## Computed effective electron mass and minimum direct gap of crystals of space group P3m1

For 9 crystals of space group P3m1, effective electron mass and minimum direct gap were calculated with r2SCAN in GPAW 26.7.0. The table sums up what came out. All structures used here come from an earlier relaxation with r2SCAN+D3(BJ). Mean atomic mass is listed for reference only. It comes from the formula, not from the calculations.

```
crystal      mean atomic mass (u)  electron mass (mₑ)  minimum direct gap (eV)
TiSnS4                      49.14                 0.9                    0.821
Al2TeSe                     65.13                 0.7                    1.909
Al2Ga6TeSe7                 72.04                 0.5                    1.086
SiSnS4                      45.84                 0.5                    1.651
SnPbS4                      75.69                 0.4                    1.017
GeSnS4                      53.26                 0.4                    1.218
Sn4TeSe4S3                  84.54                 0.4                    1.036
GePbP2                      85.44                 0.3                    0.648
Ga2TeSe                     86.50                 0.1                    0.897
```

The largest effective electron mass in the table belongs to TiSnS4, at 0.9 mₑ, and the smallest to Ga2TeSe, at 0.1 mₑ. In most cases a higher mean atomic mass goes along with a smaller effective electron mass. The trend breaks for Al2Ga6TeSe7 and GeSnS4. With 72.04 u against 53.26 u, the mean atomic mass of Al2Ga6TeSe7 is higher, while its effective electron mass of 0.5 mₑ is larger than the 0.4 mₑ of GeSnS4.